**Results for crystals that contain molybdenum: maximum zone-centre phonon frequency without LO shift, density and Young's modulus**

The table below lists the maximum zone-centre phonon frequency without LO shift, density and Young's modulus of 9 crystals that contain molybdenum, as calculated with SevenNet-l3i5 in SevenNet 0.13.0.

```
crystal      structure  max. phonon at Γ, no LO shift (cm⁻¹)  density (g/cm³)  Young's modulus (GPa)
Li4Fe3MoP4        Amm2                                 419.4            4.050                  86.60
ZrMo3Si8          C222                                 418.2            5.839                 183.16
Zr3Mo3Si2C4      P-3m1                                 640.1            6.838                 237.06
V3Mo            P4/mmm                                 224.4            7.315                 121.10
Sr2HfMoN4         C2/m                                 510.4            7.602                 199.01
Ti2WMoC4          C2/m                                 685.9            8.532                 357.50
Zr2HfTaMo2        Imm2                                 305.4           10.378                 103.34
CrW2MoN4            Cm                                 569.6           12.061                 324.37
NbPt4W6Mo           Pm                                 186.9           17.834                 117.57
```

Comparing the columns shows that a higher Young's modulus mostly accompanies a higher maximum zone-centre phonon frequency without LO shift, even if the pattern has exceptions. Not every pair fits the tendency. The maximum zone-centre phonon frequency without LO shift of Li4Fe3MoP4 (419.4 cm⁻¹) is higher than that of V3Mo (224.4 cm⁻¹), but the Young's modulus of Li4Fe3MoP4, 86.60 GPa, is lower than the 121.10 GPa found for V3Mo. For the 3 entries that contain tungsten, the Young's modulus averages 266.48 GPa, compared with 155.04 GPa for all other entries. Among all entries, Ti2WMoC4 shows the highest Young's modulus and Li4Fe3MoP4 the lowest Young's modulus, with values of 357.50 GPa and 86.60 GPa respectively.